Computed maximum zone-centre phonon frequency without LO shift and density for crystals that contain zinc

This table holds maximum zone-centre phonon frequency without LO shift and density for 8 crystals that contain zinc. The calculations used PBEsol as implemented in VASP.

| crystal | max. phonon at Γ, no LO shift (cm⁻¹) | density (g/cm³) |
|---|---|---|
| ZnHg3Se4 (Amm2) | 189 | 7.5 |
| ZnHg3Te4 (Amm2) | 159 | 7.4 |
| MgZn2Ag (Heusler) | 247 | 6.9 |
| Zn2TeS (P4/mmm) | 189 | 6.2 |
| Zn3CdO4 (P3m1) | 564 | 6.0 |
| ZnCd2S3 (I-4m2) | 304 | 4.7 |
| ZnAl2 (CdI2 type) | 275 | 4.2 |
| MgZn3S4 (P-43m) | 364 | 3.6 |

The highest density is found for ZnHg3Se4 (7.5 g/cm³), the lowest density for MgZn3S4 (3.6 g/cm³). Crystals with a higher density mostly have a lower maximum zone-centre phonon frequency without LO shift. Zn3CdO4 is an exception. Its density is higher than that of ZnAl2 (6.0 g/cm³ against 4.2 g/cm³), but its maximum zone-centre phonon frequency without LO shift is higher (564 cm⁻¹ against 275 cm⁻¹). Of the crystals, 3 contain sulfur. Their mean density is 4.8 g/cm³, against 6.4 g/cm³ for the others.